Calculated Fermi velocity, degree of spin polarisation near the Fermi level and density of states near the Fermi level of crystals of two elements

This table holds calculated Fermi velocity, degree of spin polarisation near the Fermi level and density of states near the Fermi level for 12 crystals of two elements. The method was PBE+D3(BJ), and the program was VASP 6.6.1. Mean atomic mass comes from the formula, not from the calculations.

```
crystal  structure  mean Fermi velocity (×10⁵ m/s)  degree of spin polarisation (%)  mean atomic mass (u)  DOS within 0.2 eV of the Fermi level (states/eV per atom)
TiN         I4/mmm                             3.8                              2.0                  30.9                                                      0.583
VSe2          R-3m                             3.3                              2.7                  69.6                                                      0.641
TiCl2    CdI2 type                             2.8                             13.6                  39.6                                                      0.656
RuS2     CdI2 type                             2.5                             15.4                  55.1                                                      1.180
FeTe        P4/nmm                             3.3                             19.8                  91.7                                                      0.639
CoS         P4/nmm                             3.1                             34.1                  45.5                                                      0.818
VS2            R3m                             2.1                             39.5                  38.4                                                      0.557
VSe2           R3m                             2.2                             40.3                  69.6                                                      0.442
CoO2     CdI2 type                             1.5                             58.7                  30.3                                                      0.839
CoI2        P4/mmm                             2.4                             73.7                 104.2                                                      1.457
CuCl2         R-3m                             1.4                             97.1                  44.8                                                      1.113
VO2      CdI2 type                             1.4                             99.9                  27.6                                                      0.551
```

Of all entries, VO2 shows the highest degree of spin polarisation near the Fermi level, 99.9 %. At the other end is TiN, with 2.0 %. A higher Fermi velocity usually goes with a lower degree of spin polarisation near the Fermi level in this table. The trend fails for FeTe against TiCl2. Fermi velocity: 3.3 ×10⁵ m/s and 2.8 ×10⁵ m/s. Degree of spin polarisation near the Fermi level: 19.8 % and 13.6 %. The degree of spin polarisation near the Fermi level of FeTe is higher despite the higher Fermi velocity.